# Density of states near the Fermi level, work function and surface energy in films with (111) faces

The table holds the density of states near the Fermi level, work function and surface energy of 8 films with (111) faces. All values are my own calculations with PBE, run in GPAW 26.7.0.

```
crystal,crystal structure,film,DOS within 0.2 eV of the Fermi level (states/eV per atom),work function (eV),surface energy (J/m²)
LuH2(111),fluorite,11.6 Å,0.21,3.0,0.87
YB6(111),Pm-3m,9.5 Å,0.08,4.3,1.32
ZrIr3(111),Cu3Au type,9.2 Å,1.13,4.7,2.39
TiH2(111),fluorite,12.8 Å,0.72,4.1,1.28
PtSn2(111),fluorite,15.1 Å,0.48,4.0,0.49
Fe3Ni(111),Cu3Au type,4.1 Å,1.15,4.7,2.10
Ir2P(111),antifluorite,6.5 Å,0.53,4.9,1.83
Mo(111),bcc,12.8 Å,0.86,4.0,3.08
```

The surface energy ranges from 0.49 J/m² for PtSn2(111) to 3.08 J/m² for Mo(111). Crystals with a higher surface energy mostly have a higher density of states near the Fermi level as well, though not without exceptions. An exception I find is YB6(111), whose surface energy (1.32 J/m²) is higher than that of PtSn2(111) (0.49 J/m²) while its density of states near the Fermi level (0.08 states/eV per atom) is lower than that of PtSn2(111) (0.48 states/eV per atom).